This table collects calculated minimum direct gap, maximum atomic spin moment and formation energy for 13 crystals that contain manganese. All values come from PBEsol calculations carried out in VASP 6.6.1.

```
crystal,minimum direct gap (eV),max. spin moment of an atom (μB),formation energy (eV/atom)
MnCO3 (R-3c),2.1,4.5,-1.465
Mn2CuBiSe4 (Cm),0.7,4.0,-0.223
BaMnAsF (P4/nmm),0.6,3.4,-1.878
Mn4ZnCdO8 (F222),0.9,3.5,-1.599
MnZnO3 (R-3),1.5,2.6,-1.675
MnCdGeO4 (Imma),0.3,4.3,-1.403
MgMnO3 (I4/mcm),0.4,2.5,-2.039
CaMnAsF (P4/nmm),0.3,3.1,-1.871
Mn2SO (P-4m2),0.8,3.7,-1.007
Mn3O4 (Fdd2),0.7,4.1,-1.650
NaMnAs (P4/nmm),0.4,3.3,-0.366
MgMnO3 (R-3),1.9,2.6,-2.244
TiMn2SnO6 (R3),0.7,4.3,-2.006
```

A mean minimum direct gap of 0.4 eV is found for the 3 crystals that contain arsenic, and one of 1.0 eV for the remainder. Within this set, knowing the maximum atomic spin moment of a crystal says little about its minimum direct gap.